The table lists mean nearest-neighbour distance, density and maximum zone-centre phonon frequency without LO shift for 13 crystals of space group Amm2 that contain oxygen, calculated at the MACE-MPA-0 level with MACE. The formula alone fixes the mean atomic mass, so this column is not a computed result.

| crystal | mean atomic mass (u) | mean nearest-neighbour distance (Å) | density (g/cm³) | max. phonon at Γ, no LO shift (cm⁻¹) |
|---|---|---|---|---|
| K4BiAsO5 | 47.3 | 2.249 | 3.5 | 751.09 |
| ZnBe3O4 | 19.6 | 1.667 | 3.8 | 878.74 |
| Ca2ZrSnO6 | 38.6 | 2.077 | 4.3 | 724.68 |
| ZrSiGe2O6 | 36.1 | 1.837 | 4.5 | 846.70 |
| Na3TaNb2O9 | 38.6 | 2.035 | 5.0 | 880.16 |
| BaCaZr2O6 | 45.6 | 2.176 | 5.0 | 757.48 |
| K3TaNb2O9 | 41.9 | 2.102 | 5.1 | 845.66 |
| CsLuTi2O6 | 50.0 | 2.006 | 6.3 | 732.90 |
| Zr2HfSiO8 | 43.1 | 1.932 | 6.4 | 823.85 |
| K2TaBiO6 | 56.4 | 2.165 | 6.5 | 695.14 |
| AlFeBi2O6 | 59.7 | 1.909 | 6.9 | 642.99 |
| PbZrO3 | 69.3 | 2.121 | 7.5 | 537.25 |
| SrPbBi4O8 | 89.9 | 2.326 | 8.5 | 482.64 |

Where the maximum zone-centre phonon frequency without LO shift is higher, the mean atomic mass is mostly lower. Compare BaCaZr2O6 with Ca2ZrSnO6: the maximum zone-centre phonon frequency without LO shift is 757.48 cm⁻¹ against 724.68 cm⁻¹, while the mean atomic mass is 45.6 u against 38.6 u, so the mean atomic mass of BaCaZr2O6 is higher despite its higher maximum zone-centre phonon frequency without LO shift. For the 4 crystals that contain bismuth, the mean maximum zone-centre phonon frequency without LO shift comes to 642.97 cm⁻¹, while the other crystals give 780.82 cm⁻¹.